### Calculated Fermi velocity and density of states near the Fermi level across crystals of the CsCl type

This table covers 11 crystals of the CsCl type. Its columns show the Fermi velocity and density of states near the Fermi level. Each value is the result of a calculation with r2SCAN, done in GPAW.

| crystal | mean Fermi velocity (×10⁵ m/s) | DOS within 0.2 eV of the Fermi level (states/eV per atom) |
|---|---|---|
| AgSn | 12.80 | 0.3 |
| AgMo | 4.16 | 1.3 |
| CaIn | 9.63 | 0.4 |
| ZrCu | 2.93 | 1.4 |
| SrIn | 8.52 | 0.5 |
| TiOs | 7.59 | 0.2 |
| MnZn | 6.43 | 0.5 |
| MgPt | 7.26 | 0.5 |
| PdRu | 5.16 | 1.0 |
| ZnAl | 17.34 | 0.3 |
| MgIn | 14.49 | 0.4 |

The density of states near the Fermi level and the Fermi velocity tend to move in opposite directions. Where the density of states near the Fermi level is higher, the Fermi velocity is usually lower. Not every crystal fits. MgIn has a higher density of states near the Fermi level than TiOs, 0.4 states/eV per atom against 0.2 states/eV per atom. Yet its Fermi velocity is higher, 14.49 ×10⁵ m/s against 7.59 ×10⁵ m/s. ZrCu has the highest density of states near the Fermi level in the table, at 1.4 states/eV per atom. TiOs has the lowest, at 0.2 states/eV per atom.